# Distance to the site's neighbours and change in volume per atom across point defects in crystals that contain magnesium

Using VASP 6.6.1 with PBE+D3(BJ), we calculated the distance to the site's neighbours and change in volume per atom of 13 point defects in crystals that contain magnesium. The table summarises these values.

| crystal | crystal structure | defect | mean distance to neighbours (Å) | change in volume (%) |
|---|---|---|---|---|
| MgCdCl4 | C2/m | Sb-doped, cell of 36 atoms | 2.8327 | 1.828 |
| MgAl2SiO6 | P-3m1 | Ga-doped, cell of 40 atoms | 2.0012 | -0.204 |
| MgBr2 | CdI2 type | 25% In, −0.5% biaxial strain in the (0001) plane | 2.8363 | 2.328 |
| MgSe3N | R-3 | 25% O | 2.0330 | 1.488 |
| MgCl2 | R-3m | 6.25% Se, +2% biaxial strain in the (0001) plane | 2.5924 | -0.402 |
| MgCd5Te3S3 | Pm | 20% Al | 2.5840 | -0.319 |
| Mg2IBr3 | P3m1 | Cu-doped, cell of 24 atoms | 2.6464 | -1.926 |
| MgAl2Se2S2 | R-3m | P-doped, −2.4% biaxial strain in the (0001) plane, cell of 28 atoms | 2.3160 | -0.311 |
| MgCdI2Br2 | Pmm2 | Se-doped, cell of 24 atoms | 2.6020 | -1.712 |
| MgZnO2 | Pmma | 12.5% Al, +2% biaxial strain in the (100) plane | 1.9009 | -0.102 |
| Mg2Ge | antifluorite | In-doped, cell of 24 atoms | 2.7957 | 1.141 |
| MgZnCl4 | C2/m | 16.7% Ga | 2.5905 | 1.185 |
| MgI2 | CdI2 type | Br-doped, cell of 27 atoms | 2.7217 | -0.897 |

In this table, the change in volume per atom and the distance to the site's neighbours show no clear relation to each other.